**Table: band gap and effective hole mass of crystals that contain bismuth**

The following 9 crystals that contain bismuth were calculated with r2SCAN in VASP. The table gives their band gap and effective hole mass. The calculations use geometries relaxed earlier with r2SCAN+rVV10.

```
crystal            band gap (eV)  hole mass (mₑ)
Ge2Bi2Te5 (P-3m1)          0.773            0.13
GeBi3SbTe7 (P3m1)          0.659            0.15
SnBiSbTe4 (C2/m)           0.558            0.16
Ge2Bi2Se5 (P-3m1)          0.633            0.24
GeBi3SbSe7 (P3m1)          0.531            0.27
Pb4Bi4Te5Se5 (Pm)          0.874            0.27
ScGeBiTe4 (R3m)            0.902            0.34
GeBiSbTe4 (R3m)            0.376            0.47
InGeBi3Se7 (P3m1)          0.823            0.49
```

The effective hole mass and the band gap show no clear relation in this table.